A table of band gap and mean nearest-neighbour distance for crystals of space group P4_2/mnm

We calculated the band gap and mean nearest-neighbour distance for 8 crystals of space group P4_2/mnm and collected the results in the table below. The method was LDA, and the program was VASP 6.6.1. We did not calculate the mean atomic mass. It came straight from the formula of each crystal.

| crystal | band gap (eV) | mean nearest-neighbour distance (Å) | mean atomic mass (u) |
|---|---|---|---|
| NbO2 | 0.0 | 2.00 | 42 |
| In3Au | 0.0 | 2.70 | 135 |
| In3Ir | 0.0 | 2.64 | 134 |
| In3Co | 0.0 | 2.56 | 101 |
| In3Rh | 0.0 | 2.63 | 112 |
| TiO2 | 1.8 | 1.93 | 27 |
| MgTe | 2.4 | 2.75 | 76 |
| HfO2 | 3.9 | 2.06 | 70 |

Looking down the mean nearest-neighbour distance column, we found the largest value for MgTe (2.75 Å) and the smallest for TiO2 (1.93 Å). When we sorted the crystals by mean atomic mass, the mean nearest-neighbour distance mostly rose along with it: where the mean atomic mass was higher, the mean nearest-neighbour distance was usually larger too. The trend did not hold for every pair. In3Ir had the higher mean atomic mass (134 u against 76 u), yet its mean nearest-neighbour distance (2.64 Å) was smaller than that of MgTe (2.75 Å). In the series In3Co 2.56 Å, In3Rh 2.63 Å, In3Ir 2.64 Å, only one element changed, each time to the next one down the same group. Each step raised the mean nearest-neighbour distance.